## Films with (101) faces: calculated mean nearest-neighbour distance and surface energy

For 9 films with (101) faces, the table gives the mean nearest-neighbour distance and surface energy as we calculate them with PET-OMat-S, using UPET.

| crystal | crystal structure | film | mean nearest-neighbour distance (Å) | surface energy (J/m²) |
|---|---|---|---|---|
| PtO(101) | P4_2/mmc | 8.0 Å | 2.0220 | 0.9 |
| Co2B(101) | I4/mcm | 7.9 Å | 2.0534 | 2.7 |
| HfWO4(101) | P4/mmm | 5.8 Å | 2.1361 | 1.0 |
| BaNi2As2(101) | I4/mmm | 3.8 Å | 2.4820 | 0.6 |
| FeNi(101) | P4/mmm | 10.1 Å | 2.4834 | 2.1 |
| Ta2Ni(101) | I4/mcm | 5.8 Å | 2.5157 | 2.7 |
| La2InNi2(101) | P4/mbm | 3.5 Å | 2.6047 | 1.0 |
| BaRu2As2(101) | I4/mmm | 11.8 Å | 2.6216 | 1.1 |
| In(101) | I4/mmm | 8.3 Å | 3.3223 | 0.2 |

The mean nearest-neighbour distance does not follow the surface energy in any clear way in this set.